# Calculated minimum direct gaps of crystals that contain magnesium

The table lists the minimum direct gaps of 15 crystals that contain magnesium, calculated with PBE0@PBE in GPAW. The structures used here are those relaxed with PBE. The mean atomic mass comes from the formula alone, not from the calculations.

```
crystal             mean atomic mass (u)  minimum direct gap (eV)
BaMgTe4 (P2_1/c)                   112.0                      2.4
SrMgTe4 (P2_1/c)                   103.7                      2.8
MgCdTe2 (R3m)                       98.0                      2.6
BaMg2P2 (P-3m1)                     49.6                      3.2
MgSb2O6 (P4_2/mnm)                  40.4                      3.5
SrMg2P2 (P-3m1)                     39.6                      3.6
Mg2Se3C2O3 (C2)                     35.8                      4.3
Mg5HgO6 (C2/m)                      34.8                      4.2
Mg2BeSeS2 (P3m1)                    33.5                      4.2
Mg3Zn5O8 (Pm)                       33.0                      4.0
Mg3CdO4 (C2/m)                      31.2                      4.8
Mg2Ga2O5 (P2_1/m)                   29.8                      5.0
Mg4Al6SO12 (I-43m)                  21.0                      6.0
MgF2 (rutile)                       20.8                      9.9
MgSiN2 (I-42d)                      20.1                      5.6
```

Highest value of minimum direct gap: MgF2, 9.9 eV. Lowest value: BaMgTe4, 2.4 eV. In most cases, a crystal whose minimum direct gap is larger has a lower mean atomic mass. An exception: Mg2Se3C2O3, with a larger minimum direct gap than Mg3Zn5O8 (4.3 eV against 4.0 eV), has a mean atomic mass of 35.8 u, which is higher than the 33.0 u of Mg3Zn5O8.

Calculations of this kind do not show whether all of these crystals can be made. Some of them exist only on paper.